Mean nearest-neighbour distance, ionisation energy and minimum direct gap across films with (10-10) faces

The table below gives mean nearest-neighbour distance, ionisation energy and minimum direct gap for 11 films with (10-10) faces, all calculated with PBE using VASP.

\begin{tabular}{lrrrrr}
\hline
crystal & crystal structure & film & mean nearest-neighbour distance (Å) & ionisation energy (eV) & minimum direct gap (eV) \\
\hline
ZnO(10-10) & wurtzite & 5.7 Å & 1.900 & 5.838 & 1.304 \\
MgZn3O4(10-10) & – & 11 Å, Mg at the surface & 1.949 & 5.129 & 1.216 \\
AlIn5N6(10-10) & P31m & 15.8 Å & 2.049 & 5.313 & 0.474 \\
AlAs(10-10) & wurtzite & 3.5 Å & 2.422 & 5.621 & 2.388 \\
Al6As5P(10-10) & P31m & 12.0 Å & 2.427 & 5.435 & 1.688 \\
MgCdSe2(10-10) & P6\_3mc & 3.7 Å & 2.538 & 5.845 & 2.200 \\
MgCd2Se3(10-10) & P6\_3mc & 7.5 Å & 2.579 & 5.826 & 1.615 \\
Mg3Te2Se(10-10) & P6\_3mc & 3.9 Å & 2.630 & 5.684 & 2.639 \\
GaSb(10-10) & wurtzite & 7.6 Å & 2.652 & 4.556 & 0.676 \\
CdTe(10-10) & P3\_221 & 5.3 Å & 2.841 & 5.148 & 1.033 \\
Pb3Te2Se(10-10) & P-3m1 & 15.8 Å & 3.051 & 4.582 & 0.660 \\
\hline
\end{tabular}

Of all entries, MgCdSe2(10-10) has the highest ionisation energy, at 5.845 eV, and GaSb(10-10) has the lowest, at 4.556 eV. As a rule, the larger the minimum direct gap, the higher the ionisation energy, although the trend is not strict.

One case against the trend: for AlAs(10-10) the minimum direct gap is 2.388 eV and the ionisation energy is 5.621 eV, for ZnO(10-10) the minimum direct gap is 1.304 eV and the ionisation energy is 5.838 eV. The larger minimum direct gap here comes with the lower ionisation energy. MgZn3O4(10-10) and AlIn5N6(10-10) likewise do not fit. Of the two, MgZn3O4(10-10) has the larger minimum direct gap, 1.216 eV as opposed to 0.474 eV, yet I get an ionisation energy of 5.129 eV for MgZn3O4(10-10), which is lower than the 5.313 eV of AlIn5N6(10-10). For the crystals that contain magnesium, 4 in all, the ionisation energy averages 5.621 eV. For the remaining ones it averages 5.213 eV.